### Table of band gaps for crystals of space group Pm

The table below lists the band gaps of 16 crystals of space group Pm, calculated with HSE06@PBE in GPAW. The crystal structures had been relaxed with PBEsol before these calculations. The mean atomic mass is taken from the formula of each crystal, not from the calculations.

| crystal | band gap (eV) | mean atomic mass (u) |
|---|---|---|
| La2Br5Cl | 5.57 | 89.1 |
| Al7GaN8 | 5.20 | 23.2 |
| Hf2SiSnO8 | 4.66 | 52.6 |
| Hf2SiGeO8 | 4.47 | 48.8 |
| Li4Cd2SiGeO8 | 4.31 | 30.1 |
| TaNbO5 | 3.64 | 50.6 |
| HfSi2N4 | 3.62 | 41.5 |
| Zn3CdSeS3 | 2.71 | 60.5 |
| Ga4SeS3 | 2.58 | 56.8 |
| GaIn3O6 | 2.41 | 51.0 |
| MgZn2CdSe4 | 2.11 | 72.9 |
| HfMoO5 | 2.10 | 50.6 |
| WPbO5 | 1.56 | 67.3 |
| AlIn3N4 | 1.39 | 53.4 |
| Al3Ga3Sb2As2P2 | 1.30 | 62.1 |
| Y2GaAsN4 | 1.00 | 47.3 |

- For the crystals listed, the mean atomic mass and the band gap appear to be unrelated in any clear way.
- Hf2SiSnO8 and AlIn3N4 have nearly the same mean atomic mass, 52.6 u and 53.4 u, but clearly different band gaps, 4.66 eV and 1.39 eV.
- Of all entries, Y2GaAsN4 has the smallest band gap at 1.00 eV, and La2Br5Cl the largest at 5.57 eV.
- Averaged over the 4 crystals that contain silicon, the band gap is 4.26 eV, compared with 2.63 eV for the rest.